The following 20 crystals of three elements were calculated with vdW-DF-cx in VASP 6.6.1, and the table reports their density and mean nearest-neighbour distance. The mean atomic mass given in the table is derived from the composition alone.

| crystal | structure | mean atomic mass (u) | density (g/cm³) | mean nearest-neighbour distance (Å) |
|---|---|---|---|---|
| Lu2MgGa | Heusler | 111.0 | 8.410 | 3.0534 |
| BaMn2Sn2 | I4/mmm | 96.9 | 6.566 | 2.8680 |
| ZnPbTe2 | P3m1 | 131.9 | 6.138 | 2.7550 |
| Cd2SeS | R-3m | 84.0 | 6.551 | 2.7532 |
| InCu4Sn | F-43m | 81.3 | 8.976 | 2.6593 |
| Ti3Te5Se | R3 | 95.6 | 6.342 | 2.6574 |
| HgPbS2 | P-4m2 | 118.0 | 6.476 | 2.6427 |
| ZnPbSe2 | P3m1 | 107.6 | 6.104 | 2.5712 |
| Ti3MoSi2 | P-3m1 | 49.3 | 5.609 | 2.5698 |
| GaInSe2 | P6_3mc | 85.6 | 5.302 | 2.5657 |
| MoTeS | R3m | 85.2 | 6.808 | 2.5197 |
| MnFe2Co | Pmmm | 56.4 | 8.562 | 2.4195 |
| Ti2SnC | P6_3/mmc | 56.6 | 6.407 | 2.3321 |
| Ga2PN | P-3m1 | 46.1 | 5.878 | 2.2867 |
| Ti2GeC | P6_3/mmc | 45.1 | 5.684 | 2.2683 |
| TaCrN2 | Imm2 | 65.2 | 11.469 | 2.1106 |
| NbVC | P3m1 | 52.0 | 6.956 | 2.0891 |
| VWC | P3m1 | 82.3 | 11.852 | 2.0516 |
| CuRhO2 | R-3m | 49.6 | 7.087 | 1.8875 |
| InBN2 | P3m1 | 38.4 | 6.091 | 1.7071 |

Among the crystals listed, Lu2MgGa has the largest mean nearest-neighbour distance, at 3.0534 Å, while InBN2 has the smallest, at 1.7071 Å. Taken as a whole, the entries with a higher mean atomic mass also show a larger mean nearest-neighbour distance in most cases. The trend does not hold for VWC and Ti3MoSi2. Although the mean atomic mass of VWC is higher (82.3 u compared with 49.3 u), its mean nearest-neighbour distance of 2.0516 Å is smaller than the 2.5698 Å of Ti3MoSi2. With mean atomic masses of 81.3 u and 82.3 u, InCu4Sn and VWC are nearly alike in this respect, but their mean nearest-neighbour distances, 2.6593 Å and 2.0516 Å, are clearly apart.